The following table gives calculated values of effective hole mass and Young's modulus for 18 crystals of space group P4/mmm. All calculations used PBEsol and were run in VASP 6.6.1.

\begin{tabular}{lrr}
\hline
crystal & hole mass (mₑ) & Young's modulus (GPa) \\
\hline
CsPbBr2Cl & 0.148 & 24 \\
CaMgSe2 & 0.312 & 92 \\
HfTiPb2O6 & 0.430 & 244 \\
CsKH2 & 0.645 & 21 \\
RbMg4As2P & 0.696 & 43 \\
Cs2ScAgCl6 & 0.838 & 33 \\
CsMg4As2P & 1.040 & 50 \\
Na2BrCl & 1.067 & 34 \\
Ba2ZrPbO6 & 1.134 & 206 \\
Ba2ZrSnO6 & 1.176 & 242 \\
Sc2BiBrO4 & 1.228 & 64 \\
Na2HCl & 1.242 & 40 \\
K2BrCl & 1.359 & 23 \\
Ba2TaAlO6 & 1.396 & 282 \\
Rb4KNaAu2O2 & 1.449 & 29 \\
KYSn2O6 & 1.528 & 225 \\
CaCdF4 & 1.957 & 96 \\
CdPbF4 & 2.265 & 68 \\
\hline
\end{tabular}

Of all entries, CdPbF4 has the largest effective hole mass (2.265 mₑ) and CsPbBr2Cl the smallest (0.148 mₑ). Within this set, the Young's modulus does not follow the effective hole mass in any clear way.